Substitution energy and change in volume per atom of sulfur-doped crystals

The table lists the substitution energy and change in volume per atom of 15 sulfur-doped crystals, calculated with MACE-MPA-0 in MACE.

| crystal | crystal structure | defect | substitution energy (eV) | change in volume (%) |
|---|---|---|---|---|
| BeTe | zinc blende | S-doped, cell of 54 atoms | −0.589 | −1.5 |
| Mg2PCl | R3m | S-doped, cell of 28 atoms | −0.524 | −0.3 |
| Al4Ga4As5P3 | Pm | S-doped, cell of 32 atoms | −0.416 | −0.4 |
| ZnGeAs2 | I-42d | S-doped, cell of 32 atoms | −0.255 | −0.3 |
| OsSe2 | Pa-3 | S-doped, cell of 24 atoms | −0.144 | −0.9 |
| Ta4N5 | I4/m | S-doped, cell of 36 atoms | 1.490 | 1.7 |
| ScAlGa4N6 | Cm | S-doped, cell of 36 atoms | 1.729 | 2.8 |
| TaNbN | P4/nmm | S-doped, cell of 24 atoms | 1.896 | 3.6 |
| AlGa2N3 | P3m1 | S-doped, cell of 24 atoms | 1.941 | 6.0 |
| PbO2 | rutile | S-doped, cell of 24 atoms | 1.982 | 3.8 |
| LiBr | I4/mmm | S-doped, +2% biaxial strain in the (001) plane, cell of 32 atoms | 2.086 | 0.5 |
| Hf4CN3 | Pm-3m | S-doped, cell of 32 atoms | 2.353 | 2.5 |
| Si5GeN8 | I-4 | S-doped, cell of 28 atoms | 3.008 | 4.6 |
| Li7TaO6 | R3 | S-doped, cell of 56 atoms | 3.781 | 3.3 |
| Li3TaO4 | C2/c | S-doped, cell of 32 atoms | 4.200 | 6.2 |

Of all entries, S-doped Li3TaO4 has the largest change in volume per atom, at 6.2 %, and S-doped BeTe the smallest change in volume per atom, at −1.5 %. As a rule, the substitution energy is higher where the change in volume per atom is larger. Compare S-doped AlGa2N3 with S-doped Li7TaO6: the change in volume per atom is 6.0 % for S-doped AlGa2N3 and 3.3 % for S-doped Li7TaO6, while the substitution energy is 1.941 eV and 3.781 eV. So the crystal with the larger change in volume per atom here has the lower substitution energy. If we average over the 3 crystals that contain oxygen, we obtain a change in volume per atom of 4.4 %. The remaining crystals give 1.5 %.

All defects here carry no charge, and their energies assume that atoms are exchanged with the pure elements.